This memo covers 8 crystals of four elements. Their band gap and effective electron mass come from LDA calculations run in VASP 6.6.1 and are given in the table that follows. Before these calculations, all structures had been relaxed with rev-vdW-DF2. The mean atomic mass in the table is not a calculated result. It follows directly from the formula. Band gaps calculated with LDA are usually smaller than measured ones.

| crystal | structure | mean atomic mass (u) | band gap (eV) | electron mass (mₑ) |
|---|---|---|---|---|
| Ge2SbSe2I3 | Cmcm | 100.7 | 0.4 | 0.28 |
| AlB3SbN3 | Imm2 | 27.9 | 0.6 | 0.56 |
| InGe2SbS5 | P3m1 | 60.2 | 0.7 | 0.43 |
| GeSnBi4Te8 | C2/m | 146.3 | 0.3 | 0.11 |
| Ge2BiSbS5 | P3m1 | 70.7 | 0.4 | 0.22 |
| GeBiSbTe4 | P2_1/m | 130.5 | 0.3 | 0.11 |
| ScGe2SbS5 | P3m1 | 52.5 | 0.7 | 0.74 |
| AlB3AsN3 | Imm2 | 22.0 | 0.9 | 0.57 |

Sorting by effective electron mass and by band gap gives broadly similar orders, since crystals with a larger effective electron mass tend to have a larger band gap. When AlB3SbN3 and InGe2SbS5 are compared, the tendency is reversed: AlB3SbN3 has the larger effective electron mass, 0.56 mₑ against 0.43 mₑ, yet its band gap is smaller, 0.6 eV against 0.7 eV. With almost equal effective electron mass, 0.56 mₑ for AlB3SbN3 and 0.57 mₑ for AlB3AsN3, the two crystals still differ clearly in band gap, at 0.6 eV and 0.9 eV. The mean band gap is 0.3 eV among the 3 crystals that contain bismuth and 0.7 eV among those that do not.